**Calculated distance to the site's neighbours and change in volume per atom of arsenic-doped crystals**

Below are 6 arsenic-doped crystals with their distance to the site's neighbours and change in volume per atom. All values were calculated with PBE in VASP.

| crystal | crystal structure | defect | mean distance to neighbours (Å) | change in volume (%) |
|---|---|---|---|---|
| Mn2Cd3Te5 | R3m | As-doped, cell of 30 atoms | 2.540 | -2.38 |
| Cd4Hg2Se5S | P3m1 | As-doped, cell of 36 atoms | 2.617 | -0.21 |
| MgCdHg2Se4 | Pmm2 | As-doped, cell of 32 atoms | 2.605 | -0.15 |
| Ga3In2P5 | Imm2 | As-doped, cell of 30 atoms | 2.491 | 0.84 |
| Ni3Pd2Pt3Si4 | Pm | As-doped, cell of 24 atoms | 2.498 | 1.68 |
| La2O3 | P-3m1 | As-doped, cell of 30 atoms | 3.083 | 9.30 |

The change in volume per atom ranges from -2.38 % for As-doped Mn2Cd3Te5 up to 9.30 % for As-doped La2O3. There is no obvious link between the change in volume per atom and the distance to the site's neighbours here. The mean change in volume per atom is -0.91 % for the 3 crystals that contain cadmium and 3.94 % for all the others.